Using Quantum ESPRESSO 7.5 with PBEsol, formation energy and lattice parameter a were calculated for 10 crystals of space group P2_1 that contain oxygen. The table gives the results.

```
crystal    formation energy (eV/atom)  a (Å)
WMoO6                           -2.10   3.89
Ba2SiGeO6                       -2.68   4.57
SiGeO4                          -2.24   4.99
ScTaO4                          -3.28   4.99
AlPO4                           -2.70   5.04
ZrNbO4                          -3.04   5.06
YTaO4                           -3.30   5.13
YNbO4                           -3.20   5.16
Li2H2SO5                        -1.73   5.49
Cu4SeSO2                        -0.32   5.68
```

Plotted against each other, formation energy and lattice parameter a show no clear pattern for these crystals. At 5.68 Å, the lattice parameter a of Cu4SeSO2 is the largest in the set, while WMoO6 sits at the bottom with 3.89 Å.